**Results for sheets that contain lead: ionisation energy, electron affinity and band gap**

The ionisation energy, electron affinity and band gap of 8 sheets that contain lead follow, all computed in VASP with r2SCAN. A prior relaxation with rev-vdW-DF2 supplies the structures used here.

```json
[
  {"crystal": "PbCl2", "form": "parallel, Cl over a deeper Cl", "ionisation energy (eV)": 7.56, "electron affinity (eV)": 4.22, "band gap (eV)": 3.3},
  {"crystal": "PbBr2", "form": "3 layers", "ionisation energy (eV)": 7.18, "electron affinity (eV)": 4.15, "band gap (eV)": 3.0},
  {"crystal": "Pb3SO6", "form": "2 layers", "ionisation energy (eV)": 6.74, "electron affinity (eV)": 3.52, "band gap (eV)": 3.2},
  {"crystal": "PbSeO3", "form": "2 layers", "ionisation energy (eV)": 6.10, "electron affinity (eV)": 2.43, "band gap (eV)": 3.7},
  {"crystal": "PbSb2Te4", "form": "single layer", "ionisation energy (eV)": 5.24, "electron affinity (eV)": 4.21, "band gap (eV)": 1.0},
  {"crystal": "SnPbO2", "form": "single layer", "ionisation energy (eV)": 4.86, "electron affinity (eV)": 1.94, "band gap (eV)": 3.0},
  {"crystal": "PbSe", "form": "3 layers", "ionisation energy (eV)": 4.59, "electron affinity (eV)": 3.26, "band gap (eV)": 1.3},
  {"crystal": "PbO", "form": "2 layers", "ionisation energy (eV)": 4.47, "electron affinity (eV)": 2.09, "band gap (eV)": 2.4}
]
```

Across the table, ionisation energies and electron affinities mostly rise together. Compare Pb3SO6 with PbSb2Te4: the ionisation energy of Pb3SO6 is higher at 6.74 eV (against 5.24 eV), but its electron affinity of 3.52 eV is smaller than the 4.21 eV of PbSb2Te4.

The electron affinity is largest for PbCl2, at 4.22 eV, and smallest for SnPbO2, at 1.94 eV. Splitting the table gives a mean electron affinity of 2.50 eV for the 4 crystals that contain oxygen and 3.96 eV for the rest.